**Calculated minimum optical phonon frequency, elastic constant C12, elastic constant C13 and density of crystals of space group R-3m**

The table lists the minimum optical phonon frequency, elastic constant C12, elastic constant C13 and density of 9 crystals of space group R-3m, calculated with MACE-MPA-0 in MACE 0.3.16.

\begin{tabular}{lrrrr}
\hline
crystal & min. optical phonon at Γ (cm⁻¹) & C12 (GPa) & C13 (GPa) & density (g/cm³) \\
\hline
CsRbH2 & 44.8 & 9 & 10.3 & 3.1 \\
Fe3Bi3S8 & 32.0 & 27 & 40.2 & 5.7 \\
Cd4SnS5 & 42.6 & 50 & 51.9 & 5.6 \\
CuAg & 89.2 & 81 & 67.9 & 9.3 \\
HfNiSi4 & 96.2 & 69 & 75.1 & 6.2 \\
Mg5Hg2O7 & -57.1 & 85 & 77.3 & 6.8 \\
MnCoNi6 & 94.4 & 146 & 89.3 & 8.6 \\
Ta2Al3Pt & 58.8 & 152 & 130.5 & 11.4 \\
PdPt3 & 50.4 & 190 & 171.1 & 18.4 \\
\hline
\end{tabular}

On the whole, the elastic constant C12 and the density rise together: where the elastic constant C12 is higher, the density is mostly higher too. The trend does not hold for Cd4SnS5 and Fe3Bi3S8. Although Cd4SnS5 has the higher elastic constant C12, 50 GPa compared with 27 GPa, its density of 5.6 g/cm³ is lower than that of Fe3Bi3S8, 5.7 g/cm³. Any negative frequency in this table is an imaginary frequency. It indicates that this form of the structure is not stable.